### Computed mean nearest-neighbour distance and surface energy for films that contain germanium

We tabulate the mean nearest-neighbour distance and surface energy for 9 films that contain germanium. Every entry was calculated. The method is SevenNet-l3i5, and the program is SevenNet.

```
crystal          crystal structure    film  mean nearest-neighbour distance (Å)  surface energy (J/m²)
Si2Ge3C3(11-20)               P3m1   8.2 Å                               1.9313                  0.635
ZrTiSi3Ge(100)                  C2   8.7 Å                               2.6082                  1.412
CoNiSiGe(010)               Pmc2_1  17.5 Å                               2.2973                  1.661
LiGeBO4(100)                   I-4   6.8 Å                               1.5907                  1.342
SiGe2C(11-20)                 P3m1   3.6 Å                               2.0396                  0.774
Ge3N4(0001)                 P6_3/m   4.7 Å                               1.8077                  2.045
CoRuSiGe(100)                 P2_1   9.3 Å                               2.3786                  1.375
Mn3Ge(0001)               P6_3/mmc   4.1 Å                               2.5285                  1.692
CdGeAs2(110)                 I-42d  16.8 Å                               2.5114                  0.445
```

The surface energy and the mean nearest-neighbour distance seem unrelated in this set. Of all crystals here, ZrTiSi3Ge(100) has the largest mean nearest-neighbour distance. Its value is 2.6082 Å. The smallest mean nearest-neighbour distance is that of LiGeBO4(100), at 1.5907 Å.